## Results for point defects in crystals that contain selenium: maximum atomic spin moment and distance to the site's neighbours

Calculated values of maximum atomic spin moment and distance to the site's neighbours are given for 12 point defects in crystals that contain selenium. All calculations were carried out in the unnamed plane-wave code at the PBE level.

| crystal | crystal structure | defect | max. spin moment of an atom (μB) | mean distance to neighbours (Å) |
|---|---|---|---|---|
| Na3SbSeS3 | R3m | Mo-doped, cell of 32 atoms | 0.52 | 2.29 |
| Ba3SrH6Se12N2 | P-6 | P-doped, cell of 24 atoms | 0.14 | 1.64 |
| K2CdSiSe4 | I-4 | Bi-doped, cell of 32 atoms | 0.28 | 2.94 |
| Mg2ZnSe2S | I-4m2 | 20% As | 0.31 | 2.70 |
| NaLaSeO | R3m | As-doped, cell of 52 atoms | 0.36 | 2.95 |
| Sb2Se3 | – | 6.25% Ge, sheet | 0.15 | 2.77 |
| Ga4FeAgSe8 | C2 | Br-doped, cell of 28 atoms | 3.26 | 2.75 |
| Zr2Sn2SeS7 | Cm | P-doped, cell of 24 atoms | 0.40 | 2.67 |
| Pt4Se7S | – | V-doped, sheet, cell of 24 atoms | 0.96 | 2.54 |
| Ge2Se3S | C2 | 16.7% As | 0.31 | 2.47 |
| PtSn2Se2S4 | – | P-doped, sheet, cell of 27 atoms | 0.27 | 2.44 |
| Cr2SiGeSe6 | – | In-doped, sheet, cell of 40 atoms | 2.85 | 2.60 |

Among the listed crystals, the distance to the site's neighbours of As-doped NaLaSeO is largest and that of P-doped Ba3SrH6Se12N2 is smallest, with 2.95 Å and 1.64 Å respectively. No clear relation between the maximum atomic spin moment and the distance to the site's neighbours is seen in this table.